Calculated maximum zone-centre phonon frequency without LO shift and minimum optical phonon frequency of crystals of three elements

Listed below are 11 crystals of three elements together with their maximum zone-centre phonon frequency without LO shift and minimum optical phonon frequency. These values were obtained from MACE-MPA-0+D3(BJ) calculations in MACE. Unlike the other columns, the mean atomic mass derives from the chemical formula alone.

```
crystal           structure  mean atomic mass (u)  max. phonon at Γ, no LO shift (cm⁻¹)  min. optical phonon at Γ (cm⁻¹)
LaAlO3     cubic perovskite                  42.8                                 648.3                              139
Li2ReCl6                R-3                  45.9                                 323.2                               92
SnSiO4                   Pc                  35.1                                 978.1                               77
Ti2Sn3S10              C2/m                  51.5                                 347.2                               56
AlCuBr4                C2/m                  68.4                                 333.8                               45
Zn4Se3S                 R3m                  66.3                                 316.9                               42
Sn3Se5S                  Cm                  87.0                                 275.4                               34
KLiS2              P6_3/mmc                  27.5                                 437.2                               27
In2SeS                P-3m1                  85.2                                 274.8                               20
La5ScO9                P3m1                  58.9                                 590.0                              -73
Bi4Te3O3                R3m                 126.7                                 316.8                             -118
```

Of the crystals in the table, SnSiO4 has the highest maximum zone-centre phonon frequency without LO shift, at 978.1 cm⁻¹, and In2SeS has the lowest, at 274.8 cm⁻¹. As a rule, though not without exceptions, the crystals with the higher mean atomic mass are those with the lower maximum zone-centre phonon frequency without LO shift. This does not hold for LaAlO3 and KLiS2. The mean atomic mass is 42.8 u for LaAlO3 and 27.5 u for KLiS2, whereas the maximum zone-centre phonon frequency without LO shift is 648.3 cm⁻¹ for LaAlO3 and 437.2 cm⁻¹ for KLiS2, so that the maximum zone-centre phonon frequency without LO shift of LaAlO3 is higher.

Negative values in the phonon frequency table should be read as imaginary frequencies. Their presence means that the structure, as given, is not stable.